**Computed work function and density of states near the Fermi level of films with (010) faces**

Calculated work function and density of states near the Fermi level of 7 films with (010) faces are collected in the table. All values were obtained with PBE in CP2K. The crystal structures had been relaxed with LDA before these calculations.

```
crystal         crystal structure    film  work function (eV)  DOS within 0.2 eV of the Fermi level (states/eV per atom)
NbWB2(010)                   Amm2   9.6 Å                4.38                                                      0.553
TiTaAl4(010)                 Amm2   7.7 Å                4.52                                                      0.487
TiTaW2(010)                  Cmm2   6.8 Å                4.77                                                      1.226
NbWMo(010)                   Fmm2   6.7 Å                4.87                                                      1.014
NbW(010)                     Cmmm  11.2 Å                4.61                                                      0.800
TiVCo2Si2(010)             P2_1/m   3.6 Å                4.58                                                      1.010
TiSi(010)                    Cmmm   4.1 Å                3.67                                                      0.491
```

Values of the density of states near the Fermi level lie between 0.487 states/eV per atom, for TiTaAl4(010), and 1.226 states/eV per atom, for TiTaW2(010). Where the density of states near the Fermi level is higher, the work function is usually larger too. Compared with TiTaAl4(010), NbWB2(010) has a higher density of states near the Fermi level (0.553 states/eV per atom against 0.487 states/eV per atom) but a smaller work function (4.38 eV against 4.52 eV), contrary to the trend.